## Summary of calculated density of states near the Fermi level, volume per atom and Fermi velocity in crystals of two elements

Below are 17 crystals of two elements with their density of states near the Fermi level, volume per atom and Fermi velocity, each calculated with LDA using GPAW.

\begin{tabular}{lrrr}
\hline
crystal & DOS within 0.2 eV of the Fermi level (states/eV per atom) & volume per atom (Å³) & mean Fermi velocity (×10⁵ m/s) \\
\hline
InSb (CsCl type) & 0.57 & 25.11 & 11.4 \\
Al3Ag (P-6m2) & 0.31 & 15.91 & 10.8 \\
ScS (rock salt) & 0.49 & 16.56 & 7.7 \\
YBi (rock salt) & 0.15 & 29.39 & 7.7 \\
LiAu3 (Cu3Au type) & 0.30 & 15.64 & 7.4 \\
Al3Pt (Cu3Au type) & 0.43 & 14.54 & 6.8 \\
HfIr (P4/mmm) & 0.75 & 16.55 & 5.3 \\
NbRu (Cmmm) & 1.02 & 15.10 & 4.2 \\
WN (wurtzite) & 0.64 & 11.29 & 4.1 \\
TiAu (P4/nmm) & 0.50 & 16.11 & 4.1 \\
AlPd3 (Cu3Au type) & 0.78 & 13.92 & 3.6 \\
TiCu3 (Fm-3m) & 0.72 & 12.00 & 3.4 \\
YZn (R-3m) & 1.22 & 23.10 & 3.3 \\
CuPd2 (I4/mmm) & 1.17 & 13.15 & 3.2 \\
CuO (P4\_2/mmc) & 0.56 & 10.37 & 3.0 \\
TaC (R-3m) & 0.37 & 13.04 & 2.9 \\
AlFe3 (Cu3Au type) & 0.99 & 11.14 & 2.5 \\
\hline
\end{tabular}

As a rule, the Fermi velocity is higher where the volume per atom is larger, with some exceptions. One exception is YZn, with a volume per atom of 23.10 Å³ and a Fermi velocity of 3.3 ×10⁵ m/s, compared with Al3Pt, with a volume per atom of 14.54 Å³ and a Fermi velocity of 6.8 ×10⁵ m/s. Its volume per atom is larger, but its Fermi velocity is lower. The mean volume per atom is 11.84 Å³ for the 3 crystals that contain copper and 16.96 Å³ for all others. In this table, YBi has the largest volume per atom, at 29.39 Å³, and CuO the smallest, at 10.37 Å³.